What follows is a table of band gaps for 11 crystals that contain gallium, computed with VASP at the HSEsol level. The calculations start from crystal structures that had previously been relaxed with PBE. Unlike the other columns, the mean atomic mass is not calculated in these runs. It is derived from the formula alone.

| crystal | mean atomic mass (u) | band gap (eV) |
|---|---|---|
| Ga7Sb3As2P2 (P1) | 76 | 1.0 |
| GaIr (CsCl type) | 131 | 0.0 |
| ScAlGaN3 (Imm2) | 31 | 2.9 |
| Ga2PN (P-4m2) | 46 | 0.3 |
| ScGaIn2O6 (P-6m2) | 44 | 3.1 |
| Sc2GaInN4 (P-42m) | 41 | 2.6 |
| ScGaSb2Te5Se (Pm) | 108 | 1.1 |
| GaIn3P4 (Pm) | 67 | 1.2 |
| GaN (wurtzite) | 42 | 2.9 |
| ScGa2InO6 (R3) | 40 | 4.1 |
| GaIn3N4 (P3m1) | 59 | 0.8 |

- The band gaps and mean atomic masses in the table broadly move in opposite directions, so that a crystal with a larger band gap usually has a lower mean atomic mass.
- Set against Ga2PN, ScGaSb2Te5Se breaks the pattern: with 1.1 eV its band gap is larger than the 0.3 eV of Ga2PN, but with 108 u its mean atomic mass is higher than the 46 u of Ga2PN.
- Splitting the table into the 5 crystals that contain scandium and all others gives mean band gaps of 2.8 eV and 1.0 eV, respectively.
- Of all entries, ScGa2InO6 has the largest band gap, at 4.1 eV, while GaIr has the smallest band gap, at 0.0 eV.

Whether every crystal in this set can be made is not something these calculations reveal, and some of the structures exist only on paper.